## Table of minimum direct gaps for crystals that contain arsenic

For 7 crystals that contain arsenic, the table gives the minimum direct gaps as calculated with PBE0@PBE in GPAW 26.7.0. Before these calculations, the structures had been relaxed with another method, PBE. Mean atomic masses come straight from the formula, not from the calculations.

```
crystal,structure,mean atomic mass (u),minimum direct gap (eV)
Cd2As2O7,C2/m,44.24,4.4
Li3AsO4,Pnma,19.97,6.8
Al5GaAs6,P31m,54.51,2.8
Mg2ZnAsP,P3m1,43.98,2.2
SiAs2O5,Cmc2_1,32.24,5.5
CaMg2As2,P-3m1,47.71,2.9
CaCd2As2,P-3m1,82.95,1.4
```

On the whole, the minimum direct gap is smaller where the mean atomic mass is higher. Against this tendency, CaMg2As2 has a higher mean atomic mass than Mg2ZnAsP (47.71 u against 43.98 u) and still a larger minimum direct gap (2.9 eV against 2.2 eV). The 3 crystals that contain oxygen have a mean minimum direct gap of 5.6 eV. For the others, the mean is 2.3 eV.